# Record of formation energy, density, mean nearest-neighbour distance and band gap for crystals that contain titanium

Below: formation energy, density, mean nearest-neighbour distance and band gap for 9 crystals that contain titanium, as calculated with PBE in VASP 6.6.1.

\begin{tabular}{lrrrrr}
\hline
crystal & structure & formation energy (eV/atom) & density (g/cm³) & mean nearest-neighbour distance (Å) & band gap (eV) \\
\hline
Ba2CaTi3O9 & Amm2 & -3.092 & 5.1 & 2.04 & 2.251 \\
NaLaTi2O6 & I-42m & -3.046 & 5.0 & 2.08 & 2.051 \\
ScHfTiCuO6 & R3 & -2.832 & 6.1 & 1.99 & 1.272 \\
ZrTi2SnO8 & Imm2 & -2.749 & 5.1 & 1.98 & 1.790 \\
Ti5SnN8 & R-3m & -1.003 & 4.9 & 2.00 & 0.746 \\
ZrTi2NbSi8 & Pm & -0.539 & 4.6 & 2.53 & 0.000 \\
TiVW2Si4 & Pmm2 & -0.221 & 8.2 & 2.56 & 0.000 \\
TiAl2 & Fddd & -0.175 & 3.4 & 2.74 & 0.000 \\
Ti2MoSi2C5 & R3m & -0.022 & 4.2 & 1.95 & 0.000 \\
\hline
\end{tabular}

Crystals with a larger band gap mostly had a lower formation energy. ZrTi2SnO8 and ScHfTiCuO6 were one exception. Although ZrTi2SnO8 had the larger band gap (1.790 eV, against 1.272 eV for ScHfTiCuO6), its formation energy of -2.749 eV/atom was higher than the -2.832 eV/atom of ScHfTiCuO6. Calculated with PBE, band gaps tend to fall below measured ones.